Computed density and volume per atom for crystals that contain sulfur

Below are calculated values for 17 crystals that contain sulfur. The table gives the density and volume per atom, computed with PET-OMat-S in UPET 0.3.1. The mean atomic mass column is not computed. It is fixed by the chemical formula.

| crystal | structure | mean atomic mass (u) | density (g/cm³) | volume per atom (Å³) |
|---|---|---|---|---|
| NaFeP2S7 | C2 | 33.2 | 2.2 | 24.615 |
| Ga2S3 | I4_1md | 47.1 | 3.1 | 25.364 |
| Cu2SeC2SN2 | Pm | 36.3 | 3.2 | 18.792 |
| MgMnS2 | C2/m | 35.8 | 3.3 | 17.819 |
| Mg2InAgS4 | I-42m | 49.9 | 3.4 | 24.093 |
| Mg3Zn2Cd3S8 | Pm | 49.8 | 3.5 | 23.449 |
| AlAgS2 | P-4m2 | 49.7 | 3.8 | 21.566 |
| ZrTiS4 | R-3m | 44.6 | 4.1 | 18.042 |
| BaZrS3 | P3m1 | 64.9 | 4.2 | 25.851 |
| Mg2Pb2SeS3 | P3m1 | 79.8 | 4.4 | 29.902 |
| KCu4S3 | P4/mmm | 48.7 | 4.6 | 17.592 |
| AlGa2Ag3S6 | P31c | 56.9 | 4.9 | 19.303 |
| Cd2SeS | P6_3mc | 84.0 | 5.0 | 27.985 |
| Cd2HgS3 | Cmc2_1 | 86.9 | 5.5 | 26.446 |
| Li2Pd2PtSN8 | C2/m | 40.4 | 6.1 | 10.944 |
| Hg4SeS3 | Pm | 122.2 | 7.3 | 27.939 |
| Pd4Te7S | R3 | 112.6 | 7.7 | 24.222 |

The volume per atom ranges from 10.944 Å³ for Li2Pd2PtSN8 to 29.902 Å³ for Mg2Pb2SeS3. In general, a larger volume per atom goes with a higher mean atomic mass.

NaFeP2S7 and KCu4S3 break the tendency. With 24.615 Å³, NaFeP2S7 has a larger volume per atom than KCu4S3, which has 17.592 Å³. Yet the mean atomic mass of NaFeP2S7, 33.2 u, is lower than that of KCu4S3, 48.7 u. Ga2S3 and AlGa2Ag3S6 also break the trend. Ga2S3 has the larger volume per atom (25.364 Å³ against 19.303 Å³), but its mean atomic mass is lower (47.1 u against 56.9 u). Compare Mg2InAgS4 (volume per atom 24.093 Å³, mean atomic mass 49.9 u) with Pd4Te7S (volume per atom 24.222 Å³, mean atomic mass 112.6 u). The volumes per atom nearly match, the mean atomic masses do not. The mean volume per atom is 26.154 Å³ for the 4 crystals that contain selenium, and 21.485 Å³ for the others.